Unnamed-code calculations at the PBEsol level gave the refractive index and band gap of the 10 crystals that contain aluminium listed here.

```json
[
  {"crystal": "Al2O3 (R-3c)", "long-wavelength refractive index": 1.812, "band gap (eV)": 6.03},
  {"crystal": "LuAlO3 (R-3c)", "long-wavelength refractive index": 2.066, "band gap (eV)": 5.08},
  {"crystal": "AlN (rock salt)", "long-wavelength refractive index": 2.274, "band gap (eV)": 4.55},
  {"crystal": "MgAl2O4 (R3m)", "long-wavelength refractive index": 1.782, "band gap (eV)": 4.50},
  {"crystal": "Mg2AlGa3O8 (Cm)", "long-wavelength refractive index": 1.930, "band gap (eV)": 2.80},
  {"crystal": "Sc2AlGaN4 (I-4)", "long-wavelength refractive index": 2.498, "band gap (eV)": 2.71},
  {"crystal": "ScAlGa2O6 (C2/m)", "long-wavelength refractive index": 2.113, "band gap (eV)": 1.81},
  {"crystal": "AlAgS2 (P6_3/mmc)", "long-wavelength refractive index": 2.706, "band gap (eV)": 1.55},
  {"crystal": "AlAgO2 (P6_3/mmc)", "long-wavelength refractive index": 2.455, "band gap (eV)": 1.54},
  {"crystal": "Al3InAs4 (P-43m)", "long-wavelength refractive index": 3.249, "band gap (eV)": 1.31}
]
```

Al2O3 has the largest band gap in the table (6.03 eV), and Al3InAs4 has the smallest (1.31 eV). Refractive index and band gap mostly move in opposite directions here. LuAlO3 runs against this: its refractive index is higher than that of MgAl2O4 (2.066 against 1.782), but its band gap is larger (5.08 eV against 4.50 eV).